Computed values: gap between filled and empty levels and defect formation energy of tungsten vacancies

Below are 9 tungsten vacancies. For each, the gap between filled and empty levels and defect formation energy were calculated. The calculations used PBEsol in Quantum ESPRESSO.

| crystal | crystal structure | defect | gap between filled and empty levels (eV) | defect formation energy (eV) |
|---|---|---|---|---|
| TiWAs2 | Imm2 | W vacancy, +1% biaxial strain in the (010) plane, cell of 35 atoms | 0.0 | 1.46 |
| W2MoSi6 | C222 | W vacancy, cell of 35 atoms | 0.0 | 2.46 |
| Cr2WSi6 | C222 | W vacancy, cell of 35 atoms | 0.0 | 2.63 |
| WMo2Si6 | C222 | W vacancy, cell of 35 atoms | 0.0 | 2.69 |
| W3SeS5 | – | W vacancy (next to 5 S and 1 Se), sheet, cell of 26 atoms | 0.1 | 6.74 |
| WS2 | – | W vacancy, sheet, cell of 35 atoms | 0.2 | 7.06 |
| WO3 | P-42_1m | W vacancy, cell of 31 atoms | 0.1 | 12.70 |
| WMoO6 | P4/n | W vacancy, cell of 31 atoms | 0.1 | 16.83 |
| W3MoO12 | P4 | W vacancy (site 2 of 3), cell of 31 atoms | 0.1 | 17.63 |

The W vacancy in W3MoO12 has the highest defect formation energy in the table, at 17.63 eV. The W vacancy in TiWAs2 has the lowest, at 1.46 eV. Where the gap between filled and empty levels is larger, the defect formation energy is mostly higher too. The W vacancy in WS2 is an exception. Its gap between filled and empty levels is larger than that of the W vacancy in W3MoO12, 0.2 eV against 0.1 eV. Yet its defect formation energy is lower, 7.06 eV against 17.63 eV. Averaged over the 3 crystals that contain oxygen, the defect formation energy is 15.72 eV. Averaged over the others, it is 3.84 eV. The defects are neutral. Their energies are for atoms exchanged with the pure elements.